### Table of minimum direct gap, volume per atom and formation energy for crystals that contain magnesium

I calculated the minimum direct gap, volume per atom and formation energy of 14 crystals that contain magnesium with LDA, using CP2K, and put the results in the table below. I would expect the measured densities to be slightly lower, since LDA usually gives slightly smaller volumes.

```
crystal,minimum direct gap (eV),volume per atom (Å³),formation energy (eV/atom)
Na2Mg2CS (P4mm),1.128,17.578,-0.119
Mg2Ge (antifluorite),0.875,21.290,-0.257
MgGeN2 (R-3m),2.920,9.242,-0.670
MgCd2Se2S (Imm2),1.062,25.818,-0.805
MgHgS2 (R3m),0.572,23.568,-0.847
Mg2Al2Se5 (P-3m1),1.102,22.709,-1.000
Mg4TeSe3 (P3m1),1.394,27.598,-1.070
Mg5ZnS6 (R3),2.856,21.772,-1.345
MgZnO2 (P-4m2),1.830,11.626,-2.176
MgZnO2 (C2/m),2.277,9.384,-2.203
MgZnO2 (Pmmn),2.202,9.386,-2.204
MgTiB2O6 (R-3),3.009,8.899,-2.956
Mg3HgF8 (Pmmm),2.796,12.277,-3.050
MgTiO3 (Pnma),2.451,9.616,-3.189
```

I get the largest minimum direct gap for MgTiB2O6, 3.009 eV, and the smallest minimum direct gap for MgHgS2, 0.572 eV. As a rough trend, the entries with a larger volume per atom have a smaller minimum direct gap. One case that doesn't fit is Mg4TeSe3 compared with Mg2Ge. The volume per atom of Mg4TeSe3 is 27.598 Å³ and that of Mg2Ge is 21.290 Å³, but the minimum direct gap of Mg4TeSe3 (1.394 eV) is larger than the 0.875 eV of Mg2Ge. The mean minimum direct gap is 1.186 eV among the 3 crystals that contain selenium, against 2.083 eV among those that don't.